Change in volume per atom, distance to the site's neighbours and density of states near the Fermi level of point defects in crystals that contain tantalum

Using PBE+D3(BJ) in the unnamed plane-wave code, change in volume per atom, distance to the site's neighbours and density of states near the Fermi level were calculated for 9 point defects in crystals that contain tantalum, and the table gives the results.

| crystal | crystal structure | defect | change in volume (%) | mean distance to neighbours (Å) | DOS within 0.4 eV of the Fermi level (states/eV per atom) |
|---|---|---|---|---|---|
| TaW2MoS8 | Pmm2 | 12.5% Nb | 0.40 | 2.452 | 0.28 |
| TaSnSe4 | P-3m1 | Zr-doped, cell of 24 atoms | 1.42 | 2.700 | 0.29 |
| TaSnSe2S2 | Pm | Cl-doped, cell of 24 atoms | 1.85 | 2.770 | 0.32 |
| TaWSe3S | P3m1 | V-doped, cell of 24 atoms | -1.18 | 2.460 | 0.35 |
| HfTaSe3S | Cm | 25% Sb | 1.16 | 2.858 | 0.37 |
| TaMoSe2S2 | P3m1 | P-doped, cell of 24 atoms | -1.34 | 2.425 | 0.47 |
| TaS2 | P6_3/mmc | 6.25% Cl | 0.73 | 2.568 | 0.53 |
| Ta3NbSeS7 | P3m1 | Cl-doped, cell of 48 atoms | 0.14 | 2.562 | 0.60 |
| TaNbTe2S2 | P-6m2 | 12.5% Br | 0.37 | 2.646 | 0.66 |

- As a rule, a larger distance to the site's neighbours goes with a larger change in volume per atom in this table.
- Against the trend, the change in volume per atom of Cl-doped Ta3NbSeS7 (0.14 %) is smaller than that of TaW2MoS8 with 12.5% Nb (0.40 %), even though the distance to the site's neighbours of Cl-doped Ta3NbSeS7 is larger, 2.562 Å against 2.452 Å.
- HfTaSe3S with 25% Sb shows the largest distance to the site's neighbours here (2.858 Å), P-doped TaMoSe2S2 the smallest (2.425 Å).
- The distance to the site's neighbours hardly separates TaW2MoS8 with 12.5% Nb (2.452 Å) from V-doped TaWSe3S (2.460 Å). Their change in volume per atom, however, does: 0.40 % for TaW2MoS8 with 12.5% Nb and -1.18 % for V-doped TaWSe3S.